## Calculated mean nearest-neighbour distance, density and formation energy of crystals of space group P4mm

All values below come from MACE-MPA-0 calculations in MACE 0.3.16 and give the mean nearest-neighbour distance, density and formation energy of 7 crystals of space group P4mm.

| crystal | mean nearest-neighbour distance (Å) | density (g/cm³) | formation energy (eV/atom) |
|---|---|---|---|
| BaSrHfTiO6 | 2.1703 | 6.66 | -3.380 |
| CoPdSiGe | 2.3866 | 8.17 | -0.282 |
| HfGeO3 | 2.0772 | 7.00 | -2.501 |
| Zn3FeNi3Ge | 2.5197 | 8.22 | -0.096 |
| KLaTaInO6 | 2.1671 | 6.72 | -2.715 |
| TiNbCN | 2.1312 | 6.56 | -1.071 |
| NiPtSi2 | 2.3783 | 9.79 | -0.492 |

A higher density mostly goes with a higher formation energy. Compare KLaTaInO6 with TiNbCN: the density of KLaTaInO6 is higher at 6.72 g/cm³ (against 6.56 g/cm³), but its formation energy of -2.715 eV/atom is lower than the -1.071 eV/atom of TiNbCN. The density is highest for NiPtSi2, at 9.79 g/cm³, and lowest for TiNbCN, at 6.56 g/cm³.